Point defects in crystals that contain oxygen and their computed maximum atomic spin moment and maximum gap near the Fermi level

For 10 point defects in crystals that contain oxygen, we calculated maximum atomic spin moment and maximum gap near the Fermi level with HSEsol as implemented in the unnamed plane-wave code, and the results are collected below. The geometries come from an earlier relaxation with r2SCAN.

```
crystal,crystal structure,defect,max. spin moment of an atom (μB),max. gap near the Fermi level (eV)
Si2GeO6,C2,"Ge vacancy, cell of 35 atoms",0.69,3.025
SrSnO3,Imma,2.78% P,0.48,1.557
Sr3As2O8,R-3m,"Sn-doped, cell of 26 atoms",0.33,3.737
ZrHfO4,P-4m2,25% Y,0.09,5.507
NaMgBO3,C2/c,"Pb-doped, cell of 36 atoms",0.16,2.911
CrReO4,P-43m,12.5% N,3.26,0.557
Ba3Zr2O7,I4/mmm,"Zr vacancy, cell of 23 atoms",0.89,2.268
TiO2,P4_2/mnm,"F-doped, cell of 24 atoms",0.16,2.964
TaAlO4,Pbcn,"W-doped, cell of 48 atoms",0.43,2.688
CsPH2O4,P2_1,25% Sn,0.21,4.403
```

As a rule, crystals with a larger maximum atomic spin moment here have a smaller maximum gap near the Fermi level, though not every pair follows it. The tendency does not hold for Sn-doped Sr3As2O8 and Pb-doped NaMgBO3. The maximum atomic spin moment is 0.33 μB for Sn-doped Sr3As2O8 and 0.16 μB for Pb-doped NaMgBO3, while the maximum gap near the Fermi level is 3.737 eV and 2.911 eV respectively, so the maximum gap near the Fermi level of Sn-doped Sr3As2O8 is larger. Looking at the maximum gap near the Fermi level, ZrHfO4 with 25% Y sits at the top with 5.507 eV, while CrReO4 with 12.5% N is at the bottom with 0.557 eV.